Listed are 11 crystals that contain sulfur with their density of states near the Fermi level, maximum atomic spin moment and formation energy, as calculated in VASP 6.6.1 with rev-vdW-DF2.

\begin{tabular}{lrrrr}
\hline
crystal & structure & DOS within 0.2 eV of the Fermi level (states/eV per atom) & max. spin moment of an atom (μB) & formation energy (eV/atom) \\
\hline
FeC2S2N2 & C2/m & 0.455 & 3.372 & 0.14 \\
FeReSe2S2 & P3m1 & 0.870 & 1.329 & -0.28 \\
FeSnS3 & R3m & 0.845 & 1.231 & -0.41 \\
CrS2 & I-42d & 0.473 & 2.044 & -0.45 \\
VP2S6 & R3 & 0.539 & 1.143 & -0.48 \\
MnNiS2 & R3m & 0.797 & 2.370 & -0.54 \\
MnSnS3 & R3m & 0.410 & 2.843 & -0.55 \\
NbFeS4 & P2/m & 0.548 & 0.899 & -0.81 \\
ZrVSe3S & P3m1 & 0.447 & 1.197 & -1.04 \\
TiV2S6 & P-31m & 0.598 & 0.513 & -1.16 \\
ZrNbVS6 & P3m1 & 0.449 & 1.080 & -1.25 \\
\hline
\end{tabular}

In maximum atomic spin moment, the table spanned 0.513 μB (TiV2S6) to 3.372 μB (FeC2S2N2). A tendency showed between formation energy and maximum atomic spin moment: the two mostly rose together. The comparison of FeSnS3 with MnSnS3 ran the other way. With −0.41 eV/atom against −0.55 eV/atom, FeSnS3 had the higher formation energy, yet its maximum atomic spin moment of 1.231 μB was smaller than the 2.843 μB of MnSnS3. FeReSe2S2 and MnNiS2 were a further exception: FeReSe2S2 had the higher formation energy (−0.28 eV/atom against −0.54 eV/atom), yet its maximum atomic spin moment was smaller than that of MnNiS2 (1.329 μB against 2.370 μB). The 4 crystals that contain vanadium had a mean maximum atomic spin moment of 0.983 μB, the others one of 2.013 μB. These results say nothing about whether each crystal can be made. Some of them exist only on paper.